Computed electron affinity, surface energy, band gap and mean nearest-neighbour distance for films with (001) faces

The table that follows reports the electron affinity, surface energy, band gap and mean nearest-neighbour distance of 9 films with (001) faces, each calculated with PBEsol in VASP.

| crystal | crystal structure | film | electron affinity (eV) | surface energy (J/m²) | band gap (eV) | mean nearest-neighbour distance (Å) |
|---|---|---|---|---|---|---|
| MgF2(001) | rutile | 13.7 Å | 1.706 | 1.05 | 6.101 | 1.945 |
| CsCl(001) | rock salt | 3.4 Å | 1.167 | 0.11 | 4.516 | 3.450 |
| TaAlO4(001) | C2/m | 6.2 Å | 2.576 | 0.88 | 4.297 | 1.867 |
| HfO2(001) | P4_2/mnm | 9.6 Å | 2.068 | 1.89 | 3.980 | 1.965 |
| KI(001) | rock salt | 14.0 Å | 1.770 | 0.10 | 3.961 | 3.486 |
| LaNbO4(001) | I4_1/a | 11.5 Å | 3.022 | 0.73 | 3.879 | 1.952 |
| RbTcO4(001) | I4_1/a | 6.5 Å | 3.785 | 0.13 | 3.648 | 1.909 |
| Ti2GeO6(001) | C2 | 5.9 Å | 3.583 | 1.56 | 3.376 | 1.701 |
| GaN(001) | rock salt | 8.4 Å | 4.412 | 1.06 | 0.313 | 2.087 |

Crystals with a larger band gap tend to have a smaller electron affinity. Compare TaAlO4(001) with KI(001). The band gap is larger for TaAlO4(001) (4.297 eV against 3.961 eV), but the electron affinity of TaAlO4(001) is larger (2.576 eV against 1.770 eV). Among these crystals, GaN(001) has the largest electron affinity at 4.412 eV, while CsCl(001) has the smallest at 1.167 eV.